### Substitution energy and maximum gap near the Fermi level of vanadium-doped crystals

The table lists the substitution energy and maximum gap near the Fermi level of 7 vanadium-doped crystals, calculated with rev-vdW-DF2 in VASP 6.6.1.

| crystal | crystal structure | defect | substitution energy (eV) | max. gap near the Fermi level (eV) |
|---|---|---|---|---|
| WMoSe2S2 | P-6m2 | V-doped, cell of 24 atoms | -0.3 | 0.643 |
| WMoTe4 | P-6m2 | V-doped, cell of 24 atoms | -0.5 | 0.565 |
| CrInCl2O2 | Pmm2 | V-doped, cell of 24 atoms | -0.8 | 0.235 |
| WMoTe2Se2 | P3m1 | V-doped, cell of 24 atoms | -0.6 | 0.257 |
| WMoO6 | Pm | V-doped, cell of 32 atoms | 1.4 | 0.987 |
| WMoTeSe3 | P3m1 | V-doped, cell of 24 atoms | 0.1 | 0.578 |
| WMoS4 | P-6m2 | V-doped, cell of 24 atoms | 0.0 | 0.765 |

The maximum gap near the Fermi level ranges from 0.235 eV for V-doped CrInCl2O2 to 0.987 eV for V-doped WMoO6. As a rule, the substitution energy is higher where the maximum gap near the Fermi level is larger. The tendency does not hold for V-doped WMoSe2S2 and V-doped WMoTeSe3. Although V-doped WMoSe2S2 has a larger maximum gap near the Fermi level (0.643 eV against 0.578 eV), its substitution energy is lower than that of V-doped WMoTeSe3 (-0.3 eV against 0.1 eV). All defects here carry no charge, and their energies assume that atoms are exchanged with the pure elements.